**The minimum direct gap and ionisation energy of films with (100) faces**

For 9 films with (100) faces, the minimum direct gap and ionisation energy were calculated with HSEsol, using VASP 6.6.1. The table collects the results. All calculations start from structures that had been relaxed with PBE.

```json
[
  {"crystal": "Al2O3(100)", "crystal structure": "C2/m", "film": "11.6 Å", "minimum direct gap (eV)": 6.118, "ionisation energy (eV)": 8.3},
  {"crystal": "ZrTiO4(100)", "crystal structure": "I-4m2", "film": "5.9 Å", "minimum direct gap (eV)": 4.303, "ionisation energy (eV)": 7.8},
  {"crystal": "TiSiO4(100)", "crystal structure": "Pmn2_1", "film": "8.5 Å", "minimum direct gap (eV)": 3.743, "ionisation energy (eV)": 7.4},
  {"crystal": "HfNF(100)", "crystal structure": "Pmn2_1", "film": "6.6 Å", "minimum direct gap (eV)": 3.231, "ionisation energy (eV)": 5.6},
  {"crystal": "In3SbP2(100)", "crystal structure": "I-4m2", "film": "8.8 Å", "minimum direct gap (eV)": 1.222, "ionisation energy (eV)": 5.2},
  {"crystal": "AlGa2Sb3(100)", "crystal structure": "Imm2", "film": "8.8 Å", "minimum direct gap (eV)": 1.417, "ionisation energy (eV)": 5.1},
  {"crystal": "CuBiSeO(100)", "crystal structure": "P4/nmm", "film": "4.0 Å", "minimum direct gap (eV)": 1.264, "ionisation energy (eV)": 4.6},
  {"crystal": "Na2MgZnSb2(100)", "crystal structure": "–", "film": "9 Å, Mg at the surface", "minimum direct gap (eV)": 0.875, "ionisation energy (eV)": 3.9},
  {"crystal": "Na2ZnHgSb2(100)", "crystal structure": "–", "film": "9 Å, Hg at the surface", "minimum direct gap (eV)": 0.229, "ionisation energy (eV)": 3.7}
]
```

The ionisation energy and the minimum direct gap tend to rise together: a higher ionisation energy usually comes with a larger minimum direct gap. The tendency does not hold for In3SbP2(100) and AlGa2Sb3(100). The ionisation energy of In3SbP2(100) is higher (5.2 eV against 5.1 eV), but its minimum direct gap is smaller (1.222 eV against 1.417 eV).